# Data set on films that contain carbon: density of states near the Fermi level and work function

In the table, 11 films that contain carbon are listed together with their density of states near the Fermi level and work function, obtained from PBE calculations performed in VASP. These calculations start from structures relaxed with a different method, LDA.

| crystal | crystal structure | film | DOS within 0.2 eV of the Fermi level (states/eV per atom) | work function (eV) |
|---|---|---|---|---|
| Co2C(001) | Pnnm | 4.2 Å | 1.74 | 5.063 |
| Ge3C(11-20) | P3m1 | 3.6 Å | 0.15 | 4.327 |
| TiTaNbC3(11-20) | P3m1 | 9.3 Å | 0.36 | 3.825 |
| HfC(110) | rock salt | 4.9 Å | 0.47 | 3.591 |
| Si4GeC(010) | Imm2 | 7.3 Å | 0.19 | 4.743 |
| Si2GeC(11-20) | R3m | 8.3 Å | 0.29 | 4.380 |
| ZrHf2C3(001) | Immm | 19.5 Å | 0.28 | 3.528 |
| Si3Ge2C(100) | I-4m2 | 7.2 Å | 0.23 | 4.639 |
| SiGe2C(11-20) | R3m | 7.1 Å | 0.22 | 4.519 |
| TiWC2(11-20) | R-3m | 9.1 Å | 0.37 | 4.185 |
| Ta2VC3(001) | Immm | 9.1 Å | 0.56 | 3.875 |

The smallest work function was calculated for ZrHf2C3(001), 3.528 eV, whereas Co2C(001) reaches the largest work function in the set, 5.063 eV. No tendency linking the density of states near the Fermi level to the work function could be identified from these data. Separating the 4 crystals that contain silicon from the others gives mean work functions of 4.570 eV and 4.056 eV, respectively.